### Crystals of three elements: band gap and extinction coefficient at 193 nm

For each of 11 crystals of three elements the table gives band gap and extinction coefficient at 193 nm from r2SCAN calculations run in VASP.

| crystal | structure | band gap (eV) | extinction coefficient at 193 nm |
|---|---|---|---|
| BeGeP2 | I-42d | 1.2 | 2.96 |
| MgAs3P | Pc | 0.4 | 2.56 |
| In12FeOs3 | Amm2 | 0.5 | 2.52 |
| TiPbS3 | cubic perovskite | 0.0 | 1.85 |
| Ba3As2S8 | P-3m1 | 1.6 | 1.73 |
| Cu2GeS3 | Cm | 0.0 | 1.60 |
| ScCuS2 | I-42d | 1.3 | 1.39 |
| AlCuS2 | P1 | 1.3 | 1.30 |
| Nb2MoO8 | Cmm2 | 1.6 | 1.19 |
| La2CuO4 | I4/mmm | 0.0 | 1.00 |
| BaNbO3 | cubic perovskite | 0.0 | 0.92 |

Here the band gap gives no clear indication of the extinction coefficient at 193 nm. Mean extinction coefficient at 193 nm: 1.04 for the 3 crystals that contain oxygen, 1.99 for the remaining ones.